**Crystals with the half-Heusler structure that contain antimony: net spin moment per atom, degree of spin polarisation near the Fermi level and elastic constant C12**

We report here the net spin moment per atom, degree of spin polarisation near the Fermi level and elastic constant C12 of 6 crystals with the half-Heusler structure that contain antimony, as calculated at the PBEsol level in VASP 6.6.1. The column for mean atomic mass requires no calculation, since it is fixed by the formula of each crystal.

```
crystal,net moment per atom (μB),degree of spin polarisation (%),mean atomic mass (u),C12 (GPa)
MnPdSb,1.3,62.4,94,102
MnIrSb,1.0,66.4,123,133
FeNiSb,1.1,79.0,79,115
MnNiSb,1.3,93.5,78,94
MnPtSb,1.3,84.5,124,117
TiFeSb,0.3,64.8,75,90
```

The elastic constant C12 and the mean atomic mass broadly increase together across the table. This tendency is not without exceptions. MnIrSb has a higher elastic constant C12 than MnPtSb (133 GPa against 117 GPa), yet its mean atomic mass is lower (123 u against 124 u).